### Computed density of states near the Fermi level and maximum atomic spin moment of selected point defects in crystals that contain aluminium

Below are the density of states near the Fermi level and maximum atomic spin moment of 13 point defects in crystals that contain aluminium, each obtained from a PBEsol calculation in GPAW.

```
crystal      crystal structure                                                              defect  DOS within 0.4 eV of the Fermi level (states/eV per atom)  max. spin moment of an atom (μB)
Mg2Mn3AlSe8               R-3m                                          Ga-doped, cell of 28 atoms                                                       0.43                             3.678
AlFe2O4                 spinel                                          Zn-doped, cell of 28 atoms                                                       0.51                             3.678
NbAlNi2                Heusler                                          Mn-doped, cell of 32 atoms                                                       0.72                             3.281
AlFeCo2                 P4/mmm                                                            12.5% Mo                                                       0.57                             2.716
Al3FeCo2Ni2               I4mm                                        Ni vacancy, cell of 31 atoms                                                       0.60                             2.714
AlFe3                    Fm-3m         Al-on-Fe antisite (next to 4 Al and 4 Fe), cell of 32 atoms                                                       0.95                             2.356
Li3Al2                    R-3m  Fe-doped, +1% biaxial strain in the (0001) plane, cell of 35 atoms                                                       0.31                             2.244
Al4Co3Ir                P4/mmm                                                            16.7% Mn                                                       0.51                             0.668
Al2CuO4                 spinel                                          Au-doped, cell of 28 atoms                                                       0.51                             0.650
CeAl2              cubic Laves                                                              25% Pb                                                       2.02                             0.596
Al3CoNiRh                 Immm                                 Co-on-Rh antisite, cell of 24 atoms                                                       0.53                             0.423
Al2CoIr                 P4/mmm                                                            12.5% Ga                                                       0.32                             0.298
AlCo                 CsCl type                                                              25% Ni                                                       0.53                             0.229
```

No trend links the maximum atomic spin moment to the density of states near the Fermi level among the listed crystals. The mean maximum atomic spin moment is 2.866 μB among the 4 crystals that contain iron and 1.341 μB among the others.